For 11 crystals of space group R-3m, the table gives the elastic constant C12 and density. These are calculated values, obtained with PET-OMat-S in UPET 0.3.1. The mean atomic mass is included for reference and follows from the formula, not from any calculation.

| crystal | C12 (GPa) | density (g/cm³) | mean atomic mass (u) |
|---|---|---|---|
| W3Mo4 | 191.62 | 13.5 | 133.6 |
| Sn5TeSe2S2 | 28.85 | 5.7 | 94.3 |
| CoNiRu2 | 153.42 | 10.7 | 79.9 |
| Fe4Ni2Pt | 144.09 | 10.3 | 76.5 |
| NbAgP2 | 87.64 | 6.4 | 65.7 |
| TiNbCo4 | 124.62 | 8.4 | 62.8 |
| Al2Cu5Rh | 117.77 | 7.7 | 59.3 |
| MnCoNi6 | 135.74 | 8.7 | 58.3 |
| BaMnO2 | 97.88 | 5.8 | 56.1 |
| CaCoF6 | 78.17 | 3.7 | 26.6 |
| MgZn3C4N8 | 48.78 | 3.6 | 23.8 |

The elastic constant C12 spans from 28.85 GPa for Sn5TeSe2S2 to 191.62 GPa for W3Mo4. On the whole, a higher density goes with a higher elastic constant C12, but not in every case. One exception is Sn5TeSe2S2, with a density of 5.7 g/cm³ and an elastic constant C12 of 28.85 GPa, compared with CaCoF6, with a density of 3.7 g/cm³ and an elastic constant C12 of 78.17 GPa. Its density is higher, but its elastic constant C12 is lower. The mean elastic constant C12 is 144.42 GPa for the 3 crystals that contain nickel and 96.92 GPa for all others. A similar density does not mean a similar elastic constant C12. For Sn5TeSe2S2 and BaMnO2 the density is 5.7 g/cm³ and 5.8 g/cm³, but the elastic constant C12 is 28.85 GPa and 97.88 GPa.